Calculated net spin moments per atom for crystals of space group Immm

For 11 crystals of space group Immm, the table gives the net spin moments per atom as calculated with PBE in CP2K. The mean atomic mass column is derived from the formula, not computed.

| crystal | mean atomic mass (u) | net moment per atom (μB) |
|---|---|---|
| Li2CuO2 | 21.88 | 0.200 |
| NaLiCr2F8 | 23.83 | 0.500 |
| MgMn3F8 | 28.43 | 0.417 |
| Ti2CrN3 | 31.63 | 0.348 |
| ZrCr2N3 | 39.54 | 0.895 |
| Mn2Ni3 | 57.19 | 1.752 |
| Mn2Co3 | 57.34 | 0.000 |
| Ta2CrC3 | 74.99 | 0.373 |
| Mn2Pt | 101.65 | 2.670 |
| Ni2Pt | 104.16 | 0.601 |
| Ba2Mn2BiSb3 | 119.85 | 0.000 |

With 57.19 u and 57.34 u, Mn2Ni3 and Mn2Co3 are close in mean atomic mass, while their net spin moment per atom is clearly apart (1.752 μB and 0.000 μB). In this table, mean atomic mass and net spin moment per atom show no clear relation.